Calculated work function, density of states near the Fermi level, surface energy and mean nearest-neighbour distance for films that contain zirconium

Below are the work function, density of states near the Fermi level, surface energy and mean nearest-neighbour distance of 13 films that contain zirconium. All values come from PBEsol calculations run in the unnamed plane-wave code.

| crystal | crystal structure | film | work function (eV) | DOS within 0.2 eV of the Fermi level (states/eV per atom) | surface energy (J/m²) | mean nearest-neighbour distance (Å) |
|---|---|---|---|---|---|---|
| ZrSi(100) | Pnma | 10.4 Å | 2.7 | 0.542 | 2.6 | 2.559 |
| ZrC(110) | rock salt | 6.6 Å | 3.1 | 0.249 | 3.4 | 2.171 |
| LuZr(010) | Cm | 8.2 Å | 3.1 | 1.315 | 1.5 | 3.070 |
| Zr2N(100) | rutile | 8.1 Å | 3.3 | 1.048 | 2.6 | 2.210 |
| Zr2InC(10-10) | P6_3/mmc | 8.7 Å | 3.6 | 0.691 | 2.3 | 2.442 |
| ZrTiSi2(100) | Pmn2_1 | 9.2 Å | 3.7 | 0.538 | 2.1 | 2.494 |
| Zr2CN(10-10) | R-3m | 5.6 Å | 3.8 | 0.602 | 3.4 | 2.095 |
| Zr4AgAu(110) | P4/mmm | 6.9 Å | 3.8 | 1.573 | 1.9 | 2.890 |
| ZrHf4C5(100) | C2/m | 9.4 Å | 3.8 | 0.510 | 4.2 | 2.186 |
| Zr2AsN(110) | P4/mmm | 10.1 Å | 3.9 | 0.467 | -0.1 | 2.292 |
| ZrTaCu(100) | I4mm | 7.2 Å | 3.9 | 1.066 | 2.3 | 2.707 |
| ZrAg(001) | P4/nmm | 6.5 Å | 4.0 | 2.056 | 2.6 | 2.857 |
| ZrTi2N3(10-10) | P-3m1 | 10.6 Å | 4.0 | 0.470 | 2.9 | 2.040 |

Crystals with a higher density of states near the Fermi level tend to have a larger mean nearest-neighbour distance as well, though not without exception. The tendency does not hold for Zr2CN(10-10) and Zr2AsN(110). Although Zr2CN(10-10) has a higher density of states near the Fermi level (0.602 states/eV per atom against 0.467 states/eV per atom), its mean nearest-neighbour distance is smaller (2.095 Å against 2.292 Å). Averaged over the 4 crystals that contain carbon, the density of states near the Fermi level is 0.513 states/eV per atom. For the rest of the table the mean is 1.008 states/eV per atom.